Below are 12 crystals that contain zirconium. Their volume per atom, density of states near the Fermi level and density were computed at the LDA level with SIESTA 5.4.2. The mean atomic masses require no calculation. They are taken from the formulas.

```
crystal             volume per atom (Å³)  DOS within 0.2 eV of the Fermi level (states/eV per atom)  mean atomic mass (u)  density (g/cm³)
ZrSnTe2Se2 (P2/m)                 28.151                                                      0.401                   104            6.125
ZrAs (P6_3/mmc)                   19.695                                                      0.301                    83            7.004
ZrHgSeO2 (P4/mmm)                 17.729                                                      0.307                    81            7.545
Zr2InB (P6_3/mmc)                 18.762                                                      0.733                    77            6.816
ZrSiGe2 (P3m1)                    24.661                                                      0.652                    66            4.454
ZrWSi4 (C2/m)                     14.600                                                      0.300                    65            7.344
ZrV2 (cubic Laves)                15.558                                                      1.737                    64            6.870
ZrNb3N4 (C2/m)                    10.735                                                      0.315                    53            8.236
ZrNb2CN2 (Immm)                   11.031                                                      0.394                    53            7.955
Zr4NbN5 (R-3m)                    11.385                                                      0.348                    53            7.699
Sr2ZrNbO6 (P4/mmm)                13.264                                                      0.200                    46            5.701
Zr4H5 (P-42m)                     11.310                                                      0.462                    41            6.035
```

For ZrSnTe2Se2 the volume per atom is 28.151 Å³, the largest value in the table. For ZrNb3N4 it is 10.735 Å³, the smallest value. A tendency appears when we sort by the volume per atom. As the volume per atom becomes larger, the mean atomic mass mostly becomes higher. ZrSiGe2 and ZrHgSeO2 run against this tendency. Although ZrSiGe2 has the larger volume per atom (24.661 Å³, compared with 17.729 Å³ for ZrHgSeO2), its mean atomic mass of 66 u is lower than the 81 u of ZrHgSeO2. Likewise, Sr2ZrNbO6 does not follow the tendency when set beside ZrNb3N4. Its volume per atom of 13.264 Å³ is larger than the 10.735 Å³ of ZrNb3N4. Its mean atomic mass of 46 u is nevertheless lower than the 53 u of ZrNb3N4. We now average the volume per atom over two groups. For the 4 crystals that contain niobium, the mean is 11.604 Å³. For all others it is 18.808 Å³.